### Calculated outward shift of the neighbours, defect formation energy and maximum shift of a host atom of oxygen vacancies

Calculations with PBE in VASP give the outward shift of the neighbours, defect formation energy and maximum shift of a host atom of the 15 oxygen vacancies listed in the table below.

\begin{tabular}{lrrrrr}
\hline
crystal & crystal structure & defect & mean outward shift of neighbours (Å) & defect formation energy (eV) & max. shift of a host atom (Å) \\
\hline
Mg2ZnO3 & C2/m & O vacancy (site 1 of 2), cell of 35 atoms & -0.047 & 5.3 & 0.42 \\
Si2GeO6 & C2 & O vacancy (site 2 of 3), cell of 35 atoms & -0.277 & 4.0 & 0.58 \\
Zr3HfO8 & Pmm2 & O vacancy (site 6 of 6), cell of 23 atoms & -0.075 & 6.0 & 0.10 \\
AlInO3 & R3c & O vacancy, cell of 39 atoms & -0.023 & 4.6 & 0.43 \\
Ba2MgReO6 & Fm-3m & O vacancy, cell of 29 atoms & 0.069 & 4.9 & 0.12 \\
ZrO2 & P4\_2/mnm & O vacancy, cell of 23 atoms & 0.003 & 6.7 & 0.07 \\
La2ScAlO6 & R-3 & O vacancy, cell of 29 atoms & -0.022 & 6.2 & 0.21 \\
Mg3Zn4O7 & R3m & O vacancy (site 1 of 7), cell of 41 atoms & -0.124 & 4.2 & 0.17 \\
Mg7ZnO8 & C2/m & O vacancy (site 1 of 4), cell of 31 atoms & 0.013 & 6.7 & 0.02 \\
ZrSiO4 & F-43m & O vacancy, cell of 23 atoms & -0.305 & 5.8 & 0.30 \\
Sr2TiNbO6 & I4/m & O vacancy (6-fold site), cell of 29 atoms & 0.043 & 6.1 & 0.06 \\
GeO2 & P4\_32\_12 & O vacancy, cell of 23 atoms & -0.282 & 2.9 & 0.39 \\
Si3GeO8 & Pmmm & O vacancy (site 4 of 4), cell of 35 atoms & -0.017 & 6.3 & 0.09 \\
Nb2O5 & C2/c & O vacancy (next to 3 Nb), cell of 27 atoms & 0.047 & 5.7 & 0.21 \\
ZrTiO4 & I-4m2 & O vacancy (next to 2 Ti and 1 Zr), +1.6\% biaxial strain in the (001) plane, cell of 29 atoms & 0.210 & 4.9 & 0.25 \\
\hline
\end{tabular}

Crystals with a higher defect formation energy tend to have a smaller maximum shift of a host atom, though the rule is not without exceptions. One departure from the rule is found in the O vacancy in Mg2ZnO3, whose defect formation energy of 5.3 eV is higher than the 4.2 eV of the O vacancy in Mg3Zn4O7, while its maximum shift of a host atom of 0.42 Å is larger than the 0.17 Å of the O vacancy in Mg3Zn4O7.

The comparison of the O vacancy in ZrSiO4 with the O vacancy in Ba2MgReO6 likewise runs against the trend. The defect formation energy of the O vacancy in ZrSiO4 is higher (5.8 eV versus 4.9 eV), but its maximum shift of a host atom of 0.30 Å is larger than the 0.12 Å of the O vacancy in Ba2MgReO6. The 3 crystals that contain germanium have a mean maximum shift of a host atom of 0.35 Å, the others one of 0.20 Å. All defects considered here are neutral. Their energies refer to exchange of atoms with the pure elements.